### Calculated maximum zone-centre phonon frequency without LO shift and density for crystals of space group Cmmm that contain oxygen

Here we have 15 crystals of space group Cmmm that contain oxygen, and for each one the maximum zone-centre phonon frequency without LO shift and density were calculated with SevenNet-0, using SevenNet. Some of these crystals exist only on paper, and calculations of this kind don't show whether all of them can be made.

```
crystal     max. phonon at Γ, no LO shift (cm⁻¹)  density (g/cm³)
ZrHf2Pb3O9                                 772.6            9.213
LuTaO4                                     768.4            8.928
ZrRu2Pb3O9                                 725.3            8.638
HfGeO4                                     767.1            7.786
BaSrPb2O6                                  549.5            7.631
HfNbO4                                     650.3            7.371
BaTi3Pb2O9                                 715.9            7.304
Sr3HfSn2O9                                 776.1            6.498
TaV2MoO8                                   672.7            6.189
Sr3Zr2HfO9                                 795.9            5.821
Ba2SrZr3O9                                 768.0            5.681
Re2MoO9                                    728.3            5.599
ZrGeO4                                     750.4            5.484
SiTeO4                                     734.3            5.455
TiGeO4                                     744.6            4.980
```

Of all the crystals here, the maximum zone-centre phonon frequency without LO shift is highest for Sr3Zr2HfO9 (795.9 cm⁻¹) and lowest for BaSrPb2O6 (549.5 cm⁻¹). In this table the maximum zone-centre phonon frequency without LO shift and the density don't show any clear relation to each other.

With maximum zone-centre phonon frequencies without LO shift of 772.6 cm⁻¹ and 768.0 cm⁻¹, ZrHf2Pb3O9 and Ba2SrZr3O9 are practically level, while their densities, 9.213 g/cm³ and 5.681 g/cm³, differ clearly. The series TiGeO4 744.6 cm⁻¹, ZrGeO4 750.4 cm⁻¹, HfGeO4 767.1 cm⁻¹ swaps a single element for the next one down its group, and the maximum zone-centre phonon frequency without LO shift goes up each time.